## On the formation energies of crystals that contain gallium

For 13 crystals that contain gallium, the table gives the formation energies as calculated with PBEsol in VASP. The mean atomic mass is not a result of the calculations but follows directly from the formula.

```
crystal        structure  formation energy (eV/atom)  mean atomic mass (u)
GaNiO3               R-3                     -1.3178                    35
Ga3FeO6               R3                     -1.7459                    36
Al3Ga2AsP4            Cm                     -0.4724                    42
GdAlGa2O6             R3                     -2.6052                    42
V2GaC           P6_3/mmc                     -0.5977                    46
KGaSeO              Pmm2                     -1.1591                    51
Ti4GaSn            P-3m1                     -0.4130                    63
YAl2Ga2InAs6          Cm                     -0.3673                    71
Ga3Rh         Cu3Au type                     -0.1713                    78
Al3Ga3Au2          P-4m2                     -0.0834                    86
Y2AlGaPd8           Cmmm                     -0.8044                    94
HfZnGa             P-62m                     -0.3206                   105
GaIn7Sb7As            Cm                     -0.0847                   113
```

On the whole, a higher mean atomic mass goes with a higher formation energy. Y2AlGaPd8 and Ti4GaSn depart from this pattern. The mean atomic mass is higher for Y2AlGaPd8 (94 u) than for Ti4GaSn (63 u), yet the formation energy of Y2AlGaPd8, at -0.8044 eV/atom, is lower than the -0.4130 eV/atom found for Ti4GaSn.

The comparison of KGaSeO with Al3Ga2AsP4 gives one more exception. The mean atomic mass is higher for KGaSeO (51 u) than for Al3Ga2AsP4 (42 u), whereas KGaSeO's formation energy of -1.1591 eV/atom is lower than the -0.4724 eV/atom found for Al3Ga2AsP4. No crystal here exceeds Al3Ga3Au2 in formation energy, and none falls below GdAlGa2O6. The 4 crystals that contain oxygen have a mean formation energy of -1.7070 eV/atom, the others one of -0.3683 eV/atom.

These calculations leave open whether all the crystals can be made, and a number of them exist only on paper.